The table below lists the Young's modulus and mean nearest-neighbour distance of 6 crystals of space group I4/m that contain platinum, all calculated with PET-OMat-S in UPET.

| crystal | Young's modulus (GPa) | mean nearest-neighbour distance (Å) |
|---|---|---|
| Pt4Mo | 266.2 | 2.75 |
| Pt4W | 257.6 | 2.75 |
| CrPt4 | 214.0 | 2.74 |
| VPt4 | 221.7 | 2.73 |
| AlPt4 | 115.7 | 2.70 |
| Ta8Ni3Pt | 210.2 | 2.56 |

On the whole, a higher Young's modulus goes with a larger mean nearest-neighbour distance in this table. Check VPt4 and CrPt4 for yourself. VPt4 has the higher Young's modulus (221.7 GPa, against 214.0 GPa for CrPt4), yet its mean nearest-neighbour distance (2.73 Å) is smaller than that of CrPt4 (2.74 Å). Looking down the Young's modulus column, the largest value belongs to Pt4Mo (266.2 GPa) and the smallest to AlPt4 (115.7 GPa).